# Crystals that contain titanium: calculated volume per atom and formation energy

Here we give the volume per atom and formation energy for 11 crystals that contain titanium. These are calculated values, obtained with r2SCAN in VASP 6.6.1. The mean atomic mass column needs no calculation, since it is fixed by the formula of each crystal.

```json
[
  {"crystal": "HfTi2MoO8 (Pmmm)", "volume per atom (Å³)": 11.240, "mean atomic mass (u)": 42, "formation energy (eV/atom)": -3.11},
  {"crystal": "Ti2Si3C5 (R3m)", "volume per atom (Å³)": 11.405, "mean atomic mass (u)": 24, "formation energy (eV/atom)": -0.29},
  {"crystal": "Ti3WO8 (Cm)", "volume per atom (Å³)": 11.434, "mean atomic mass (u)": 38, "formation energy (eV/atom)": -2.96},
  {"crystal": "Ba4Zr2HfTiO12 (I4mm)", "volume per atom (Å³)": 14.236, "mean atomic mass (u)": 58, "formation energy (eV/atom)": -3.62},
  {"crystal": "TiSi (Cmmm)", "volume per atom (Å³)": 14.430, "mean atomic mass (u)": 38, "formation energy (eV/atom)": -0.53},
  {"crystal": "ZrTi2TaSi8 (Pmm2)", "volume per atom (Å³)": 14.965, "mean atomic mass (u)": 49, "formation energy (eV/atom)": -0.49},
  {"crystal": "Ti2TaPd3Si2Ge (Pm)", "volume per atom (Å³)": 15.095, "mean atomic mass (u)": 81, "formation energy (eV/atom)": -0.71},
  {"crystal": "Ti2WGe6 (C222)", "volume per atom (Å³)": 15.446, "mean atomic mass (u)": 79, "formation energy (eV/atom)": -0.23},
  {"crystal": "Zr2TiNbSi8 (Pmm2)", "volume per atom (Å³)": 15.619, "mean atomic mass (u)": 46, "formation energy (eV/atom)": -0.55},
  {"crystal": "HfTiSi2 (Cmmm)", "volume per atom (Å³)": 15.950, "mean atomic mass (u)": 71, "formation energy (eV/atom)": -0.46},
  {"crystal": "TiFeCu2Se4 (I-42m)", "volume per atom (Å³)": 21.919, "mean atomic mass (u)": 68, "formation energy (eV/atom)": -0.58}
]
```

The volume per atom ranges from 11.240 Å³ for HfTi2MoO8 to 21.919 Å³ for TiFeCu2Se4. Where the volume per atom is larger, the mean atomic mass is usually higher too. TiFeCu2Se4 goes against the trend when set beside Ti2TaPd3Si2Ge. Its volume per atom is larger, 21.919 Å³ against 15.095 Å³, while its mean atomic mass is lower, 68 u against 81 u.